# Crystals of space group I4mm: densities of states near the Fermi level

The densities of states near the Fermi level in this table were calculated for 11 crystals of space group I4mm with r2SCAN. The calculations were run in VASP 6.6.1. Before these calculations, the structures were relaxed with PBE. The column for mean atomic mass needs no calculation, since it follows from the chemical formula.

| crystal | DOS within 0.2 eV of the Fermi level (states/eV per atom) | mean atomic mass (u) |
|---|---|---|
| CoNiIrSi6 | 0.29 | 53.2 |
| K2OsBrCl5 | 0.48 | 58.4 |
| Ni4SiGe3 | 0.30 | 60.1 |
| Zr2Ta3C2N3 | 0.32 | 79.1 |
| Hf3TiCN3 | 0.29 | 79.7 |
| Al2NiPtRu | 1.09 | 81.8 |
| Pd4SiGe3 | 0.24 | 84.0 |
| ScGaInSb3 | 0.44 | 99.1 |
| LaNi2SnPb | 0.75 | 116.4 |
| Pt4SiGe3 | 0.16 | 128.3 |
| Pt6SbP | 0.34 | 165.4 |

- In this table, the mean atomic mass and the density of states near the Fermi level show no clear relation to each other.
- At 1.09 states/eV per atom, the density of states near the Fermi level of Al2NiPtRu is the highest listed here. The lowest value, 0.16 states/eV per atom, is that of Pt4SiGe3.
- Averaged over the 4 crystals that contain nickel, the density of states near the Fermi level is 0.61 states/eV per atom, compared with 0.32 states/eV per atom for the rest.